For each of 19 films that contain fluorine, surface energy and mean nearest-neighbour distance are given. These were obtained with PET-MAD-S 1.6+D3(BJ), run in UPET 0.3.1.

```
crystal          crystal structure    film  surface energy (J/m²)  mean nearest-neighbour distance (Å)
Al4N3F3(100)                    C2  16.2 Å                   2.17                                1.839
CaF2(010)                     Pnma   5.5 Å                   0.90                                2.203
BaZnPF(100)                 P4/nmm   8.3 Å                   0.87                                2.453
Ca2PbF6(10-10)               P-3m1  13.7 Å                   0.83                                2.304
MgZnF4(010)                   Cmmm  13.5 Å                   0.82                                1.961
RbLaF4(11-20)                 R-3m   6.2 Å                   0.61                                2.392
BaCaF4(11-20)                 R-3m   6.2 Å                   0.61                                2.356
BaSrCl2F2(110)                Imma   8.6 Å                   0.59                                2.632
SrCaF4(101)                 P4/mmm  12.9 Å                   0.56                                2.384
SrPbF4(11-20)                 R-3m   8.4 Å                   0.56                                2.386
NaF(001)                 rock salt  13.9 Å                   0.54                                2.281
SrF2(111)                 fluorite   6.6 Å                   0.54                                2.468
Li2ZrF6(10-10)               P-31m  12.9 Å                   0.50                                1.953
Li2TiF6(001)              P4_2/mnm   4.5 Å                   0.50                                1.873
CsRbTiF6(11-20)               P3m1  12.1 Å                   0.44                                2.088
CsRbSnF6(11-20)               P3m1  12.4 Å                   0.43                                2.175
KF(001)                  rock salt  21.2 Å                   0.34                                2.639
KAsF6(11-20)                   R-3   3.7 Å                   0.21                                1.859
CsKF2(110)                  P4/mmm   5.7 Å                   0.19                                2.687
```

Of all entries, CsKF2(110) has the largest mean nearest-neighbour distance (2.687 Å) and Al4N3F3(100) the smallest (1.839 Å). Knowing the mean nearest-neighbour distance of a crystal here says little about its surface energy.